## Table of change in volume per atom and distance to the site's neighbours for point defects in crystals that contain gallium

This table collects calculated change in volume per atom and distance to the site's neighbours for 13 point defects in crystals that contain gallium. The method throughout is r2SCAN+SOC, and the program is the unnamed code.

| crystal | crystal structure | defect | change in volume (%) | mean distance to neighbours (Å) |
|---|---|---|---|---|
| Ga3In2Sb5 | R3m | Pb-doped, cell of 30 atoms | 1.310 | 2.91 |
| GaCuTe2 | I-42d | Cd-doped, cell of 40 atoms | 2.658 | 2.81 |
| Ti10Ga6C | P-31m | 10% Ta | 0.451 | 2.70 |
| Ba3Al3Ga2 | P6_3/mmc | Li-doped, cell of 32 atoms | 1.048 | 2.69 |
| Ga3AlAs4 | P-4m2 | 16.7% Sn, +1% biaxial strain in the (001) plane | 2.809 | 2.65 |
| GaCuSe2 | I-42d | 25% Cd | 6.899 | 2.64 |
| Ga2AsP | P-4m2 | 12.5% Hg | 2.394 | 2.51 |
| GaCuSiSe4 | I-4 | Zn-doped, cell of 35 atoms | 0.091 | 2.45 |
| Nb2GaC | P6_3/mmc | Ti-doped, cell of 32 atoms | -0.444 | 2.13 |
| GaMo2C | P6_3/mmc | W-doped, cell of 32 atoms | 0.011 | 2.10 |
| Ga2O3 | C2/m | Hf-doped, cell of 30 atoms | 4.558 | 2.09 |
| AlGa3O6 | R3 | Zr-doped, cell of 40 atoms | 4.738 | 2.09 |
| GaCuO2 | Pna2_1 | 25% Al | -1.654 | 1.77 |

Among these crystals the distance to the site's neighbours is largest for Pb-doped Ga3In2Sb5 and smallest for GaCuO2 with 25% Al, with values of 2.91 Å and 1.77 Å. Knowing the change in volume per atom of a crystal here tells one little about its distance to the site's neighbours. Of the crystals listed, 3 contain oxygen. Their mean distance to the site's neighbours is 1.98 Å, while that of the others is 2.56 Å.